## Calculated volume per atom and density for crystals of three elements

The numbers below are calculated, not measured. They give volume per atom and density for 19 crystals of three elements, from vdW-DF-C09 runs in SIESTA.

| crystal | structure | volume per atom (Å³) | density (g/cm³) |
|---|---|---|---|
| MoSeS | R3m | 18.605 | 6.2 |
| Sn4PbSe5 | I4/mmm | 27.634 | 6.5 |
| TiNF | half-Heusler | 9.733 | 4.6 |
| ZnCdTe2 | Cm | 30.840 | 5.8 |
| TaCo2Sn | Heusler | 14.228 | 12.2 |
| NbAg5Sn2 | Pmm2 | 18.509 | 9.8 |
| KGaO2 | R-3m | 12.187 | 4.8 |
| HfSiC2 | P-4m2 | 13.162 | 7.3 |
| MgSn5O6 | P4mm | 17.321 | 5.7 |
| CoPtF6 | R-3 | 11.631 | 6.6 |
| CaPbF6 | Fm-3m | 20.034 | 3.7 |
| CuSn5O6 | P4mm | 16.541 | 6.3 |
| TaSnSe4 | P2/m | 24.577 | 6.9 |
| Ga2InAs3 | P3m1 | 25.176 | 5.3 |
| B2PN | Pmm2 | 11.682 | 2.4 |
| CaAl2Si2 | P-3m1 | 20.829 | 2.4 |
| Zr2Al2O7 | C2/m | 12.193 | 4.3 |
| GeSnS2 | P4/mmm | 22.225 | 4.8 |
| TaNbW4 | Cmme | 16.345 | 17.1 |

Of all these crystals, ZnCdTe2 has the largest volume per atom and TiNF the smallest. The values are 30.840 Å³ and 9.733 Å³. Density and volume per atom don't seem related here. Neither one tells you much about the other. Density is mass per atom over volume per atom. I use u and Å³, and multiply by 1.6605 to get g/cm³. Compare ZnCdTe2 and MgSn5O6. Their densities are close, 5.8 g/cm³ and 5.7 g/cm³. Their volumes per atom, 30.840 Å³ and 17.321 Å³, are clearly apart.